**Volume per atom, density and band gap for crystals that contain carbon**

Here we collect 7 crystals that contain carbon. For each one the table gives the volume per atom, density and band gap, calculated with rVV10 using the unnamed code.

| crystal | volume per atom (Å³) | density (g/cm³) | band gap (eV) |
|---|---|---|---|
| Hf3Si4Ge4C3 (R3m) | 17.4 | 6.631 | 0.00 |
| Si3Ge2PbC2 (P3m1) | 17.2 | 5.575 | 0.00 |
| TaSiSnC (P3m1) | 17.1 | 8.245 | 0.00 |
| LiC2N3 (Cmcm) | 11.2 | 1.804 | 3.81 |
| Hf2Si4C5 (R-3m) | 12.0 | 6.677 | 0.00 |
| TaNbCN (Pmm2) | 11.5 | 10.835 | 0.00 |
| Te2C (Pa-3) | 34.8 | 4.255 | 1.04 |

The highest density in the table belongs to TaNbCN (10.835 g/cm³). The lowest density belongs to LiC2N3 (1.804 g/cm³). If you compare pairs of crystals, the one with the higher density mostly has the smaller band gap.